These are calculated values, not measured ones: minimum direct gap and density for 10 crystals that contain phosphorus, computed with WC using SIESTA 5.4.2.

\begin{tabular}{lrrr}
\hline
crystal & structure & minimum direct gap (eV) & density (g/cm³) \\
\hline
Y3ZnTlP4 & P-43m & 1.7 & 4.18 \\
K2AuP & Cmcm & 0.9 & 4.64 \\
Ga3SbAsP & Imm2 & 0.2 & 5.01 \\
Na4HgP2 & R-3m & 1.1 & 3.24 \\
Ga6AsP5 & C222 & 1.5 & 4.28 \\
Ga3As2P & P3m1 & 0.7 & 4.84 \\
GaAlP2 & P-4m2 & 1.6 & 3.19 \\
Al2GaIn2P5 & Cm & 1.6 & 3.73 \\
Ga2AsP & Cm & 0.9 & 4.67 \\
GaIn3P4 & R3m & 0.5 & 4.55 \\
\hline
\end{tabular}

GaAlP2 sits at the low end with a density of 3.19 g/cm³, and Ga3SbAsP at the high end with 5.01 g/cm³. The minimum direct gap and the density tend to move in opposite directions in this table.

The trend breaks for Y3ZnTlP4 and Na4HgP2. Although Y3ZnTlP4 has the larger minimum direct gap of the two (1.7 eV and 1.1 eV), its density is higher, at 4.18 g/cm³ against 3.24 g/cm³. Ga2AsP and GaIn3P4 are another exception: Ga2AsP has the larger minimum direct gap (0.9 eV against 0.5 eV), yet its density is higher, at 4.67 g/cm³ compared with 4.55 g/cm³ for GaIn3P4. For the 4 crystals that contain arsenic, the mean density comes to 4.70 g/cm³, compared with 3.92 g/cm³ for all other entries.